The calculations covered 14 copper interstitials. They were done in the unnamed code with r2SCAN. The table records the maximum atomic spin moment and maximum shift of a host atom for each.

| crystal | crystal structure | defect | max. spin moment of an atom (μB) | max. shift of a host atom (Å) |
|---|---|---|---|---|
| Ba2NbFeO6 | P4/mmm | Cu interstitial, cell of 31 atoms | 3.68 | 0.432 |
| Cr2F5 | C2/c | Cu interstitial, cell of 29 atoms | 3.07 | 0.217 |
| NbVO5 | Cc | Cu interstitial, cell of 29 atoms | 0.61 | 0.212 |
| Cs2SiF6 | Fm-3m | Cu interstitial, cell of 37 atoms | 0.34 | 0.009 |
| SiO2 | C2 | Cu interstitial, cell of 37 atoms | 0.26 | 0.141 |
| Si2GeO6 | C2 | Cu interstitial, cell of 37 atoms | 0.26 | 0.719 |
| LaOF | R-3m | Cu interstitial, cell of 25 atoms | 0.22 | 0.084 |
| La3SO3 | R-3 | Cu interstitial, cell of 29 atoms | 0.21 | 0.062 |
| K2O | antifluorite | Cu interstitial, cell of 49 atoms | 0.14 | 1.426 |
| Ag10SbPS8 | Cm | Cu interstitial, cell of 41 atoms | 0.13 | 0.424 |
| LaCuO2 | R-3m | Cu interstitial, −1.5% biaxial strain in the (0001) plane, cell of 29 atoms | 0.09 | 0.142 |
| LaYTa2O8 | C2 | Cu interstitial, cell of 25 atoms | 0.06 | 0.202 |
| Al3BN4 | Cmc2_1 | Cu interstitial, cell of 33 atoms | 0.06 | 0.829 |
| CaCN2 | R-3m | Cu interstitial, cell of 53 atoms | 0.04 | 0.200 |

Maximum atomic spin moment and maximum shift of a host atom showed no clear relation in this table. The Cu interstitial in Ba2NbFeO6 had the largest maximum atomic spin moment in the table, 3.68 μB. The Cu interstitial in CaCN2 had the smallest, 0.04 μB.